Here I have collected mean nearest-neighbour distance and density of states near the Fermi level for 18 films that contain yttrium. All values were calculated with PBEsol, using GPAW.

| crystal | crystal structure | film | mean nearest-neighbour distance (Å) | DOS within 0.2 eV of the Fermi level (states/eV per atom) |
|---|---|---|---|---|
| LaY2(11-20) | P-6m2 | 7.2 Å | 3.4292 | 1.7 |
| YSc(11-20) | WC type | 5.2 Å | 3.1762 | 2.2 |
| YBi(001) | rock salt | 18.7 Å | 3.0857 | 0.1 |
| YAl(110) | CsCl type | 15.1 Å | 3.0747 | 0.5 |
| Y2CdAuPb2(110) | – | 10 Å, Cd at the surface | 2.9065 | 0.7 |
| YGa3(111) | Cu3Au type | 14.6 Å | 2.9064 | 0.4 |
| YCu(110) | – | 7 Å, Y at the surface | 2.8745 | 0.9 |
| Y3Au2(100) | P4/mbm | 4.0 Å | 2.8567 | 1.1 |
| YAs(001) | rock salt | 17.2 Å | 2.8443 | 0.1 |
| YAl3(0001) | P6_3/mmc | 9.1 Å | 2.8360 | 0.7 |
| YPt(100) | Pnma | 10.4 Å | 2.8295 | 0.7 |
| YTiGe(100) | P4/nmm | 6.0 Å | 2.7346 | 1.5 |
| Y5Ru2(001) | C2/c | 10.7 Å | 2.6973 | 0.8 |
| YMnSi(100) | P4/nmm | 7.7 Å | 2.4840 | 1.0 |
| YCuAsP(100) | P4/nmm | 7.6 Å | 2.4636 | 0.4 |
| Y2C(10-11) | R-3m | 6.1 Å | 2.3220 | 1.3 |
| YB2(11-20) | P6/mmm | 9.8 Å | 2.0468 | 0.5 |
| YB2C2(101) | P4/mbm | 7.3 Å | 1.6933 | 0.3 |

In this table I see no clear relation between mean nearest-neighbour distance and density of states near the Fermi level. The mean nearest-neighbour distance hardly separates Y3Au2(100) (2.8567 Å) from YAs(001) (2.8443 Å), while the density of states near the Fermi level does: 1.1 states/eV per atom compared with 0.1 states/eV per atom.